**Table of minimum direct gaps for crystals that contain bromine**

Here are 12 crystals that contain bromine with their minimum direct gaps, calculated with HSE06@PBE using GPAW. These calculations start from structures that had already been relaxed with PBE. Unlike the other columns, the mean atomic mass is simply worked out from the formula.

| crystal | mean atomic mass (u) | minimum direct gap (eV) |
|---|---|---|
| Cs2TlSbBr6 (Fm-3m) | 107 | 1.7 |
| Ag2BrCl (R-3m) | 83 | 2.1 |
| Mg2PBr (R3m) | 40 | 1.2 |
| Cs2Ge2I3Br3 (Pmmm) | 103 | 1.1 |
| K2SnBr6 (P2_1/c) | 75 | 2.8 |
| SrAgSeBr (P4/nmm) | 89 | 1.5 |
| Cs2BaPbBr6 (P4/mmm) | 109 | 3.1 |
| In4Br3Cl (Cmmm) | 92 | 1.6 |
| CsRbSnBr2Cl4 (I-4m2) | 71 | 3.2 |
| CsLiBr2 (P4/nmm) | 75 | 5.5 |
| Rb2IBr (P4/mmm) | 94 | 4.3 |
| CsRbSn2Br6 (P4/mmm) | 94 | 1.1 |

The mean atomic mass and the minimum direct gap don't seem to be related in any clear way here.